# Calculated maximum shift of a host atom, outward shift of the neighbours and defect formation energy for point defects in crystals that contain barium

For 11 point defects in crystals that contain barium, the maximum shift of a host atom, outward shift of the neighbours and defect formation energy were calculated with MACE-MPA-0 in MACE 0.3.16. The results are listed in the table below.

```
crystal     crystal structure                                                                 defect  max. shift of a host atom (Å)  mean outward shift of neighbours (Å)  defect formation energy (eV)
BaZrO3       cubic perovskite                                    Ba-on-Zr antisite, cell of 40 atoms                           0.77                                  0.23                         8.666
Ba2LaNbO6                C2/m                                           La vacancy, cell of 39 atoms                           0.37                                  0.06                        10.585
Ba4Ta2O9               P6_3/m                             Ba vacancy (site 2 of 3), cell of 29 atoms                           0.36                                  0.22                         6.616
BaTiO3                   Amm2  Ti vacancy, −1.6% biaxial strain in the (001) plane, cell of 29 atoms                           0.33                                  0.17                        13.505
Ba3Ti2TaO9             P4/mmm                              O vacancy (site 4 of 4), cell of 29 atoms                           0.19                                  0.19                         5.984
Ba2IrO4                I4/mmm                             O vacancy (next to 1 Ir), cell of 34 atoms                           0.16                                 −0.02                         3.911
BaAl9FeNi               P-6m2            Fe-on-Al antisite (next to 8 Al and 2 Fe), cell of 24 atoms                           0.12                                 −0.04                         0.950
Ba2ZrTiO6                P4mm                             O vacancy (next to 2 Zr), cell of 29 atoms                           0.09                                  0.05                         5.962
BaSrTiO4                 I4mm                                    Ba-on-Sr antisite, cell of 35 atoms                           0.08                                  0.05                         0.294
Ba2TiTaO6              P4/mmm                             O vacancy (next to 2 Ta), cell of 29 atoms                           0.07                                 −0.07                         6.726
BaSr3                   Fm-3m            Ba-on-Sr antisite (next to 4 Ba and 4 Sr), cell of 32 atoms                           0.03                                  0.03                         0.009
```

With some exceptions, the crystals with larger maximum shifts of a host atom are also those with larger outward shifts of the neighbours. The tendency does not hold for the O vacancy in Ba2IrO4 and the Ba-on-Sr antisite in BaSrTiO4. The maximum shift of a host atom of the O vacancy in Ba2IrO4, 0.16 Å, is larger than that of the Ba-on-Sr antisite in BaSrTiO4, 0.08 Å, but its outward shift of the neighbours, −0.02 Å, is smaller than the 0.05 Å of the Ba-on-Sr antisite in BaSrTiO4.

Defect energies are for neutral defects, with atoms exchanged with the pure elements.